# Values of formation energy and lattice parameter a for crystals of space group P3m1 that contain arsenic

Listed here are the formation energy and lattice parameter a of 11 crystals of space group P3m1 that contain arsenic. Each value was computed with SCAN in VASP.

| crystal | formation energy (eV/atom) | a (Å) |
|---|---|---|
| GaAlAs2 | -0.48 | 4.00 |
| Ga3SbAs2 | -0.27 | 4.12 |
| Ga2BSbAs2 | -0.09 | 3.90 |
| AlGa2SbAs2 | -0.29 | 4.13 |
| MgGeAs2 | -0.20 | 4.12 |
| Al3AsPN | -0.64 | 3.66 |
| GaInSbAs | -0.23 | 4.30 |
| Ag2PbAsI | -0.15 | 4.43 |
| In3AsPN | -0.06 | 3.99 |
| GaInAs2 | -0.31 | 4.14 |
| Ga2InSbAs2 | -0.21 | 4.20 |

Ag2PbAsI has the largest lattice parameter a in the table, 4.43 Å. Al3AsPN has the smallest lattice parameter a, 3.66 Å. In this table, the formation energy does not clearly track the lattice parameter a. The table can be split by whether the crystals contain aluminium. The 3 that do have a mean lattice parameter a of 3.93 Å. The others have a mean of 4.15 Å.

Calculations of this kind do not show whether all of these crystals can be made. Some exist only on paper.